For 7 crystals of space group R-3m, we calculated the volume per atom, effective hole mass and minimum direct gap with vdW-DF-cx, using SIESTA, and the results are collected in the table below.

```
crystal   volume per atom (Å³)  hole mass (mₑ)  minimum direct gap (eV)
ScAlN2                   9.885            0.49                      2.6
Cu3AgO2                 14.067            0.54                      0.7
GaCuS2                  19.611            0.62                      1.4
ZrNCl                   17.114            0.92                      2.1
Mg3Zn2O5                 9.720            1.11                      2.8
K5ICl4                  33.665            1.23                      3.8
CuRhO2                  11.694            2.16                      1.0
```

Within this table, the effective hole mass and the minimum direct gap show no clear relation to each other. The largest effective hole mass in the table belongs to CuRhO2 (2.16 mₑ), and the smallest belongs to ScAlN2 (0.49 mₑ).